For 7 crystals that contain fluorine, the table reports the band gap and density. All entries come from PBE+D3(BJ) calculations that we run in GPAW 26.7.0.

| crystal | band gap (eV) | density (g/cm³) |
|---|---|---|
| SbAsF6 (Pm) | 4.71 | 3.9 |
| SbPF10 (P-1) | 4.16 | 3.4 |
| SbOF (Pna2_1) | 3.49 | 5.2 |
| TiMoN2F4 (Amm2) | 1.72 | 3.4 |
| SbI3F8 (P-1) | 1.54 | 4.0 |
| Na4SrTe2F2 (P4/mmm) | 0.67 | 3.0 |
| AgF2 (rutile) | 0.00 | 5.4 |

AgF2 has the highest density in the table (5.4 g/cm³), and Na4SrTe2F2 has the lowest density (3.0 g/cm³). Across the table, the density gives no clear indication of the band gap.

With PBE+D3(BJ), band gaps typically come out smaller than in experiment.